# Crystals that contain magnesium: volume per atom, band gap and formation energy

The table below lists the volume per atom, band gap and formation energy of 8 crystals that contain magnesium, calculated with LDA in CP2K. The mean atomic mass is not a result of the calculations. It follows directly from the chemical formula.

```json
[
  {"crystal": "MgCuO2 (P-6m2)", "mean atomic mass (u)": 29.96, "volume per atom (Å³)": 10.6, "band gap (eV)": 0.0, "formation energy (eV/atom)": -1.7196},
  {"crystal": "MgGeAs2 (P3m1)", "mean atomic mass (u)": 61.69, "volume per atom (Å³)": 24.5, "band gap (eV)": 0.0, "formation energy (eV/atom)": -0.1090},
  {"crystal": "MgZnTe2 (R-3m)", "mean atomic mass (u)": 86.22, "volume per atom (Å³)": 24.2, "band gap (eV)": 0.0, "formation energy (eV/atom)": -0.4406},
  {"crystal": "MgTe (NiAs type)", "mean atomic mass (u)": 75.95, "volume per atom (Å³)": 25.9, "band gap (eV)": 0.7, "formation energy (eV/atom)": -0.8083},
  {"crystal": "Mg2Zn3Se5 (R3m)", "mean atomic mass (u)": 63.96, "volume per atom (Å³)": 23.4, "band gap (eV)": 1.4, "formation energy (eV/atom)": -0.8609},
  {"crystal": "CaMgHN (I4_1md)", "mean atomic mass (u)": 19.85, "volume per atom (Å³)": 12.9, "band gap (eV)": 1.5, "formation energy (eV/atom)": -0.7810},
  {"crystal": "MgZrO3 (P4mm)", "mean atomic mass (u)": 32.71, "volume per atom (Å³)": 13.5, "band gap (eV)": 2.0, "formation energy (eV/atom)": -3.0261},
  {"crystal": "Mg4SiSnO8 (F-43m)", "mean atomic mass (u)": 26.57, "volume per atom (Å³)": 10.2, "band gap (eV)": 3.5, "formation energy (eV/atom)": -2.6792}
]
```

Averaged over the 3 crystals that contain oxygen, the band gap is 1.8 eV, compared with 0.7 eV for the remaining crystals. Crystals with a larger band gap tend to have a lower formation energy. The trend does not hold for every pair. CaMgHN has the larger band gap (1.5 eV against 0.0 eV), yet its formation energy is higher than that of MgCuO2 (-0.7810 eV/atom against -1.7196 eV/atom).